Calculated electron affinity and mean nearest-neighbour distance for films with (11-20) faces

The following values of electron affinity and mean nearest-neighbour distance were obtained by calculation for 8 films with (11-20) faces. All calculations used r2SCAN+D3(BJ)-ATM as implemented in the unnamed plane-wave code.

```
crystal	crystal structure	film	electron affinity (eV)	mean nearest-neighbour distance (Å)
CuScO2(11-20)	R-3m	9.6 Å	1.68	1.8697
Ga2SbAs(11-20)	P3m1	4.2 Å	3.75	2.4440
GaInF6(11-20)	R-3	7.8 Å	5.76	1.8737
Ga2BSbAs2(11-20)	P3m1	7.8 Å	4.17	2.2643
LaYO3(11-20)	P-3m1	7.5 Å	1.06	2.2245
BP(11-20)	R-3m	9.7 Å	4.87	1.8192
Al3InBAs5(11-20)	R3m	3.9 Å	3.74	2.2924
SrTa2O6(11-20)	P-31m	5.3 Å	2.03	1.9419
```

Of all entries, GaInF6(11-20) has the largest electron affinity (5.76 eV) and LaYO3(11-20) the smallest (1.06 eV). A plot of the electron affinity against the mean nearest-neighbour distance for these crystals would show no clear trend.